Calculated ionisation energy and minimum direct gap for films with (010) faces

Listed here are 11 films with (010) faces and their ionisation energy and minimum direct gap, each value calculated by the unnamed code with PBE.

```
crystal	crystal structure	film	ionisation energy (eV)	minimum direct gap (eV)
YInB2N4(010)	Cm	4.3 Å	4.1	0.7
SiSn(010)	Amm2	6.4 Å, H-capped	4.3	0.4
Ge2Sb2Te5(010)	Cm	6.1 Å	4.5	0.8
Al2Ga3SbAs4(010)	Imm2	8.3 Å	4.8	0.9
Si3Ge4SnPbC(010)	Cm	3.9 Å	4.9	0.7
K6Au6Ge3Te4Se8(010)	–	10 Å, Te at the surface	5.0	1.3
CdHg4TeSe4(010)	Imm2	4.5 Å	5.3	1.0
TaNbO5(010)	P2_1/m	5.8 Å	6.2	2.5
SnSiO4(010)	Cmmm	9.8 Å	7.0	1.3
MgWO4(010)	P2/c	11.5 Å	7.0	3.5
GeSnO4(010)	Cmmm	13.3 Å	7.4	0.9
```

On the whole, ionisation energy follows minimum direct gap: the larger the minimum direct gap, the higher the ionisation energy, with exceptions. Compare K6Au6Ge3Te4Se8(010) and GeSnO4(010). K6Au6Ge3Te4Se8(010) has a larger minimum direct gap (1.3 eV vs 0.9 eV), but its ionisation energy is lower: 5.0 eV vs 7.4 eV.